## Computed volume per atom and density for crystals of space group Amm2

The following table gives calculated volume per atom and density for 10 crystals of space group Amm2. The calculations used r2SCAN and were carried out in VASP 6.6.1.

| crystal | volume per atom (Å³) | density (g/cm³) |
|---|---|---|
| SrCa3Zn2P4 | 26.96 | 2.8 |
| Sr2NbBiO6 | 23.09 | 4.1 |
| K2PtI3Br | 40.13 | 4.3 |
| HfV3Si8 | 13.77 | 5.6 |
| ZrTiSn2O6 | 13.77 | 5.7 |
| YNiC2 | 12.12 | 5.9 |
| V6BC3 | 9.30 | 6.3 |
| KHf2TiO6 | 13.62 | 6.6 |
| Nb3B2C | 12.14 | 7.1 |
| Ta5NbC3N3 | 11.81 | 12.6 |

- In most rows, a larger volume per atom is paired with a lower density. Treat this as a tendency, not a rule.
- When KHf2TiO6 and YNiC2 are compared, the tendency is reversed: KHf2TiO6 has the larger volume per atom, 13.62 Å³ against 12.12 Å³, yet its density is higher, 6.6 g/cm³ against 5.9 g/cm³.
- The larger volume per atom of KHf2TiO6 would by itself lower its density relative to YNiC2. It is outweighed by the mass of the atoms: 54.0 u on average for KHf2TiO6, 42.9 u for YNiC2. That is why KHf2TiO6 ends up denser.
- Nb3B2C and V6BC3 form a further exception. Nb3B2C has 12.14 Å³ for its volume per atom and V6BC3 has 9.30 Å³, so the volume per atom of Nb3B2C is larger. Even so, Nb3B2C has a density of 7.1 g/cm³, which is higher than the 6.3 g/cm³ of V6BC3.
- Why is Nb3B2C denser than V6BC3 when its volume per atom is larger? Its atoms are heavier on average, at 52.1 u compared with 35.2 u, and with density being mean atomic mass over volume per atom, the mass difference wins.